## Crystals with the cubic perovskite structure that contain oxygen: formation energy and lattice parameter a

The table below lists the formation energy and lattice parameter a of 14 crystals with the cubic perovskite structure that contain oxygen, all calculated with PBE in GPAW.

| crystal | formation energy (eV/atom) | a (Å) |
|---|---|---|
| BaZrO3 | -3.288 | 4.23 |
| PbSbO3 | -1.101 | 4.21 |
| BaSnO3 | -2.167 | 4.18 |
| CaZrO3 | -3.140 | 4.13 |
| CaHfO3 | -3.171 | 4.12 |
| HfGeO3 | -2.088 | 4.11 |
| SrSnO3 | -2.167 | 4.10 |
| GeSnO3 | -0.979 | 4.04 |
| SrMoO3 | -2.383 | 4.00 |
| CaTiO3 | -3.059 | 3.89 |
| YTiO3 | -2.940 | 3.89 |
| SrVO3 | -2.704 | 3.87 |
| LaAlO3 | -3.246 | 3.82 |
| SiPbO3 | -1.707 | 3.75 |

Of all the crystals here, GeSnO3 has the highest formation energy (-0.979 eV/atom), while BaZrO3 has the lowest (-3.288 eV/atom). Knowing the formation energy of a crystal here tells you little about its lattice parameter a, since the two show no clear connection. A mean formation energy of -3.123 eV/atom is found for the 3 crystals that contain calcium, against -2.252 eV/atom for all the others.